Aluminium-doped crystals, calculated substitution energy and change in volume per atom

Below are substitution energy and change in volume per atom of 14 aluminium-doped crystals. All values were calculated with LDA in GPAW 26.7.0.

```
crystal,crystal structure,defect,substitution energy (eV),change in volume (%)
Y2Ti2SiGe,P4mm,"Al-doped, cell of 24 atoms",1.791,0.8
Si9Ge,R3m,"Al-doped, cell of 40 atoms",0.926,0.6
LiMg2Ga,Heusler,"Al-doped, cell of 32 atoms",0.877,0.9
Si7Ge,R3m,"Al-doped, cell of 32 atoms",0.843,0.5
Si2Ge,P3m1,"Al-doped, cell of 24 atoms",0.813,1.1
Si3Ge,P3m1,"Al-doped, cell of 36 atoms",0.588,0.6
Si4Ge5Sn,I-4,"Al-doped, cell of 30 atoms",0.360,0.7
Si6Ge5C,Cm,"Al-doped, cell of 36 atoms",0.297,0.4
YTi2Ga4,I4/mmm,"Al-doped, cell of 28 atoms",0.272,0.2
WSi2,I4/mmm,"Al-doped, cell of 27 atoms",0.208,0.5
Zr3Si5C8,P-4,"Al-doped, cell of 32 atoms",0.206,-4.9
SrLi2GeS4,I-42m,"Al-doped, +0.8% biaxial strain in the (001) plane, cell of 32 atoms",-0.316,-0.5
Si3Ge3N8,R3,"Al-doped, cell of 28 atoms",-1.230,0.1
Ge3C,R3m,"Al-doped, cell of 28 atoms",-1.701,-1.2
```

A higher substitution energy generally goes with a larger change in volume per atom here, though not in every case. One exception: the substitution energy of Al-doped Si9Ge is higher than that of Al-doped Si2Ge, 0.926 eV against 0.813 eV, yet its change in volume per atom, 0.6 %, is smaller than 1.1 %. Neutral defects only. Energies assume exchange of atoms with the pure elements.